Here 18 crystals that contain phosphorus are compared by their mean nearest-neighbour distance, density and band gap, each value calculated with PBEsol as implemented in CP2K.

| crystal | structure | mean nearest-neighbour distance (Å) | density (g/cm³) | band gap (eV) |
|---|---|---|---|---|
| AlIn2AsP2 | P3m1 | 2.4867 | 4.36 | 0.45 |
| Ga2InP3 | Imm2 | 2.3893 | 4.38 | 1.07 |
| In3SbPN | P3m1 | 2.4119 | 5.68 | 0.00 |
| AlP | Pa-3 | 2.3397 | 2.54 | 1.00 |
| AlIn2P3 | Imm2 | 2.4356 | 4.05 | 1.19 |
| Al8In2Sb5P5 | Cm | 2.4827 | 3.88 | 0.39 |
| Ca3Ag3As2P | P-6 | 2.7728 | 5.63 | 0.00 |
| Al6GaAs6P | Imm2 | 2.4605 | 3.66 | 1.34 |
| GaBAsP | R3m | 2.1002 | 4.54 | 0.59 |
| Al8In2SbAs4P5 | Cm | 2.4359 | 3.60 | 0.72 |
| Hf4CoP | P4/mcc | 2.6583 | 12.74 | 0.00 |
| LaFePO | P4/nmm | 2.2765 | 6.27 | 0.00 |
| AgPO3 | Fd-3m | 1.8661 | 6.30 | 0.18 |
| B2AsP | Cm | 1.9897 | 4.16 | 0.96 |
| K4ZnP2 | R-3m | 2.8247 | 1.99 | 0.98 |
| In5As4P | Imm2 | 2.6183 | 5.33 | 0.00 |
| TaNbAsP | Imm2 | 2.5456 | 9.59 | 0.00 |
| Al4PN3 | Pm | 1.9524 | 2.98 | 0.41 |

Comparing band gap with mean nearest-neighbour distance row by row, no consistent pattern appears. The mean nearest-neighbour distance ranges from 1.8661 Å for AgPO3 up to 2.8247 Å for K4ZnP2.

Calculations of this kind do not show whether all of these crystals can be made, and some of them exist only on paper.